The table lists volume per atom and band gap for 8 crystals that contain lithium. All values were calculated with r2SCAN in GPAW 26.7.0.

```
crystal                volume per atom (Å³)  band gap (eV)
LiSe (P6_3/mmc)                      19.589            0.5
Li3Ge2 (P4/mbm)                      16.912            0.0
LiSbF6 (R-3)                         12.655            6.5
Li2CdGeS4 (Pmn2_1)                   21.423            2.8
Li3As (P6_3/mmc)                     16.134            1.1
Li3Sb (Fm-3m)                        17.661            1.1
BaLiAs (P-6m2)                       27.412            1.0
LiAgSe (half-Heusler)                19.806            0.3
```

Volume per atom and band gap show no clear relation in this table. At the top for volume per atom stands BaLiAs, with 27.412 Å³. At the bottom stands LiSbF6, with 12.655 Å³.